# Computed values of formation energy, volume per atom and density for crystals of space group R-3m

The following table contains formation energy, volume per atom and density for 15 crystals of space group R-3m. The values were calculated with SIESTA at the PBE level. Unlike the other values, the mean atomic mass follows from the chemical formula.

| crystal | formation energy (eV/atom) | mean atomic mass (u) | volume per atom (Å³) | density (g/cm³) |
|---|---|---|---|---|
| Hf4NbN5 | -1.7676 | 87.69 | 11.6 | 12.52 |
| La2AgAu4Sn | -0.6257 | 161.53 | 23.0 | 11.66 |
| GaPb6Bi | 0.0585 | 190.24 | 31.5 | 10.03 |
| Hg2TeS | -0.2897 | 140.21 | 24.3 | 9.59 |
| Hg6As3P | 0.2260 | 145.93 | 26.9 | 9.00 |
| SrGaAg2 | -0.2877 | 93.27 | 25.1 | 6.18 |
| Ni3IrSi8 | -0.3845 | 49.41 | 14.1 | 5.82 |
| ZrHfS4 | -1.3756 | 66.33 | 19.4 | 5.68 |
| Ba3Nb2O8 | -3.0130 | 55.83 | 18.0 | 5.16 |
| Co3NiSi8 | -0.4284 | 38.35 | 13.1 | 4.88 |
| CoNi4Si10 | -0.3560 | 38.30 | 13.4 | 4.75 |
| Mg3In2 | -0.0206 | 60.51 | 24.3 | 4.13 |
| Sr2SO | -2.4933 | 55.82 | 22.5 | 4.12 |
| K2ZrB2O6 | -2.6765 | 26.09 | 13.3 | 3.25 |
| Na4AsF | -1.0725 | 30.98 | 21.1 | 2.43 |

Among the crystals listed, Hg6As3P has the highest formation energy, at 0.2260 eV/atom, and Ba3Nb2O8 the lowest, at -3.0130 eV/atom. Crystals with a larger volume per atom tend to have a higher formation energy as well. Against this trend, the formation energy of Sr2SO (-2.4933 eV/atom) is lower than that of Co3NiSi8 (-0.4284 eV/atom), even though the volume per atom of Sr2SO (22.5 Å³) is larger than that of Co3NiSi8 (13.1 Å³). The formation energy is -0.3560 eV/atom for CoNi4Si10 and -2.6765 eV/atom for K2ZrB2O6, a clear difference, even though the volume per atom is almost the same (13.4 Å³ and 13.3 Å³). The mean formation energy amounts to -2.7276 eV/atom among the 3 crystals that contain oxygen and to -0.5270 eV/atom among the rest.